Table of Poisson's ratio, longitudinal speed of sound and mean nearest-neighbour distance for crystals with the spinel structure

This table contains 10 crystals with the spinel structure together with their Poisson's ratio, longitudinal speed of sound and mean nearest-neighbour distance, each calculated with r2SCAN as implemented in the unnamed code.

| crystal | Poisson's ratio | longitudinal speed of sound (km/s) | mean nearest-neighbour distance (Å) |
|---|---|---|---|
| ZnAl2O4 | 0.28 | 8.817 | 1.92 |
| Sc2ZnO4 | 0.29 | 7.870 | 2.05 |
| Mg2SnO4 | 0.30 | 7.235 | 2.00 |
| ZnGa2O4 | 0.31 | 7.130 | 1.98 |
| MgIn2O4 | 0.31 | 6.303 | 2.07 |
| ZnIn2O4 | 0.32 | 6.017 | 2.07 |
| MgCo2O4 | 0.33 | 7.937 | 1.92 |
| Zn2SnO4 | 0.36 | 6.170 | 2.01 |
| MgRh2O4 | 0.36 | 6.508 | 2.01 |
| Cd2SnO4 | 0.37 | 5.376 | 2.07 |

The series ZnAl2O4 1.92 Å, ZnGa2O4 1.98 Å, ZnIn2O4 2.07 Å differs only in one element, taken from successive periods of the same group. The mean nearest-neighbour distance increases throughout. With some exceptions, the crystals with a larger mean nearest-neighbour distance are those with a lower longitudinal speed of sound. One deviation concerns Sc2ZnO4 and ZnGa2O4: with 2.05 Å against 1.98 Å, Sc2ZnO4 has the larger mean nearest-neighbour distance, yet its longitudinal speed of sound, 7.870 km/s, is higher than the 7.130 km/s of ZnGa2O4.